What follows are the calculated minimum direct gap, ionisation energy and electron affinity of 8 films that contain phosphorus. The method was r2SCAN+D3(BJ), and the program was GPAW. The geometries used here were relaxed in advance with PBEsol.

```
crystal,crystal structure,film,minimum direct gap (eV),ionisation energy (eV),electron affinity (eV)
AlP(11-20),wurtzite,3.9 Å,2.740,6.24,3.69
GaIn2P3(100),I-4m2,8.1 Å,1.673,5.43,3.99
BP(110),zinc blende,16.0 Å,1.756,5.68,5.06
BeSiP2(11-20),R3m,9.0 Å,0.837,5.52,5.27
GaInP2(100),Pmn2_1,10.0 Å,1.346,5.50,4.15
Ga3As2P(10-10),P6_3mc,3.4 Å,2.197,5.53,3.34
Ga5As3P2(100),Imm2,7.9 Å,1.361,5.39,4.03
GaP(10-10),wurtzite,6.6 Å,1.951,5.55,3.80
```

AlP(11-20) has the largest minimum direct gap in the table. The smallest belongs to BeSiP2(11-20). In most cases, the crystals with the larger minimum direct gap show the smaller electron affinity. Compare BP(110) with Ga5As3P2(100). The minimum direct gap is 1.756 eV for BP(110) and 1.361 eV for Ga5As3P2(100). The electron affinity is 5.06 eV for BP(110) and 4.03 eV for Ga5As3P2(100). So BP(110) has the larger minimum direct gap but the larger electron affinity.